The formation energy, bulk modulus, density of states near the Fermi level and band gap of 16 crystals that contain lithium were computed with the unnamed code, using PBEsol, and are shown in the following table.

| crystal | structure | formation energy (eV/atom) | bulk modulus (GPa) | DOS within 0.2 eV of the Fermi level (states/eV per atom) | band gap (eV) |
|---|---|---|---|---|---|
| LiAg2Sn | Heusler | −0.2541 | 74.6 | 0.231 | 0.000 |
| Li3Cu | Cu3Au type | 0.0666 | 27.9 | 0.367 | 0.000 |
| LiPbAs | P4_2/mmc | −0.1708 | 36.5 | 0.225 | 0.000 |
| LiTiCo6C2 | P4/mmm | −0.1801 | 224.8 | 0.627 | 0.000 |
| LiAu2 | CdI2 type | −0.3227 | 109.1 | 0.253 | 0.000 |
| LiGaAu | half-Heusler | −0.3294 | 64.3 | 0.428 | 0.000 |
| Li2YB2C | I4/mmm | −0.1797 | 82.1 | 0.314 | 0.000 |
| LiOsO3 | R-3c | −1.4115 | 187.8 | 0.535 | 0.000 |
| LiAu8 | I4/mmm | −0.1569 | 154.6 | 0.275 | 0.000 |
| LiPt5 | P6/mmm | −0.0583 | 186.5 | 0.674 | 0.000 |
| LiPt8 | I4/mmm | −0.1711 | 254.3 | 1.002 | 0.000 |
| Li3Ag3Sn2 | Pmm2 | −0.2852 | 62.1 | 0.251 | 0.000 |
| LiTiO2 | R-3m | −2.7097 | 141.6 | 0.393 | 0.000 |
| LiScGe | P6_3mc | −0.6797 | 73.3 | 0.253 | 0.000 |
| Li4TiNb3 | Im-3m | 0.6312 | 87.4 | 0.534 | 0.000 |
| LiYGe | P6_3mc | −0.7443 | 66.9 | 0.183 | 0.000 |

The bulk modulus ranges from 27.9 GPa for Li3Cu to 254.3 GPa for LiPt8. On the whole, a higher density of states near the Fermi level goes together with a higher bulk modulus in this table.

The tendency does not hold for Li3Cu and LiAg2Sn. With 0.367 states/eV per atom against 0.231 states/eV per atom, Li3Cu has the higher density of states near the Fermi level, but with 27.9 GPa against 74.6 GPa, its bulk modulus is lower. The density of states near the Fermi level hardly differs between LiOsO3 (0.535 states/eV per atom) and Li4TiNb3 (0.534 states/eV per atom), while the bulk modulus does: 187.8 GPa for LiOsO3, 87.4 GPa for Li4TiNb3.